Films with (11-20) faces: electron affinity, minimum direct gap and ionisation energy

Listed below are 10 films with (11-20) faces with their electron affinity, minimum direct gap and ionisation energy, as calculated with HISS in the unnamed code. Structural relaxation had been carried out earlier with a different method, HSE06.

| crystal | crystal structure | film | electron affinity (eV) | minimum direct gap (eV) | ionisation energy (eV) |
|---|---|---|---|---|---|
| ZnTe(11-20) | P6_422 | 7.1 Å | 3.869 | 1.55 | 5.42 |
| In2O3(11-20) | R-3c | 5.5 Å | 4.999 | 3.02 | 8.02 |
| Mg2CdHgTe4(11-20) | P3m1 | 9.2 Å | 3.523 | 2.64 | 6.16 |
| Y2ZnNiO6(11-20) | R-3 | 5.4 Å | 5.381 | 2.73 | 7.98 |
| RbGaSbH(11-20) | P3m1 | 10.9 Å | 2.341 | 2.38 | 4.45 |
| Pb5Te3Se2(11-20) | R-3m | 8.9 Å | 3.609 | 1.66 | 5.22 |
| SrMg2As2(11-20) | P-3m1 | 8.8 Å | 2.672 | 2.15 | 4.82 |
| ZnSe(11-20) | R3m | 4.0 Å | 2.907 | 3.94 | 6.85 |
| CuScO2(11-20) | R-3m | 9.6 Å | 1.296 | 4.21 | 5.46 |
| ZnSiO3(11-20) | R-3 | 9.5 Å | 3.161 | 5.78 | 8.94 |

ZnSiO3(11-20) showed the largest minimum direct gap in the table (5.78 eV), while the smallest minimum direct gap, 1.55 eV, was found for ZnTe(11-20). Crystals with a larger minimum direct gap tended to have a higher ionisation energy as well. Compared with ZnTe(11-20), RbGaSbH(11-20) had a larger minimum direct gap, 2.38 eV against 1.55 eV, but a lower ionisation energy, 4.45 eV against 5.42 eV, contrary to the tendency.